The table holds 7 crystals of space group I-42d with their volume per atom, effective electron mass, effective hole mass and minimum direct gap, all calculated with HSE06 using VASP.

```
crystal,volume per atom (Å³),electron mass (mₑ),hole mass (mₑ),minimum direct gap (eV)
GaAgTe2,30.8,0.1,0.2,1.19
MgGeAs2,24.6,0.1,0.2,1.54
NaAlTe2,34.0,0.2,0.5,3.11
GeS2,24.6,0.7,0.7,3.95
MgGeN2,11.7,0.3,0.6,4.05
ZnBeS2,16.9,0.4,0.4,4.15
SiS2,22.5,0.5,1.1,4.42
```

I see a tendency for the volume per atom to be smaller where the minimum direct gap is larger. SiS2 and MgGeN2 do not fit the trend: minimum direct gap 4.42 eV against 4.05 eV, yet volume per atom 22.5 Å³ against 11.7 Å³, so the volume per atom of SiS2 is larger.